Listed in the table are the minimum direct gaps of 8 crystals that contain germanium, computed with PBE using the GPAW code. Keep in mind that a different method, rev-vdW-DF2, was used to relax the crystal structures before these calculations were done. Unlike the other columns, the mean atomic mass needs no calculation of this kind, since it is fixed by the formula.

| crystal | minimum direct gap (eV) | mean atomic mass (u) |
|---|---|---|
| GeBiSb3Te7 (P3m1) | 0.189 | 128.3 |
| Ge8TeSe5S2 (Pm) | 0.700 | 73.0 |
| Sc2Ge2Te5 (P-3m1) | 0.771 | 97.0 |
| GeS (Pnma) | 1.143 | 52.3 |
| YGe2SbTe5 (P3m1) | 0.553 | 110.4 |
| GeTe (Pnma) | 0.391 | 100.1 |
| GePbS2 (Pmc2_1) | 1.254 | 86.0 |
| Ga2Ge2O5 (P-3m1) | 0.944 | 40.5 |

GePbS2 stands out with the largest minimum direct gap in the table (1.254 eV), while the smallest minimum direct gap belongs to GeBiSb3Te7 (0.189 eV). Crystals with a larger minimum direct gap tend to have a lower mean atomic mass, although the trend is not strict. GePbS2 and Ga2Ge2O5 are an example that does not fit. Although the minimum direct gap of GePbS2 is larger (1.254 eV, versus 0.944 eV for Ga2Ge2O5), its mean atomic mass is higher (86.0 u, versus 40.5 u).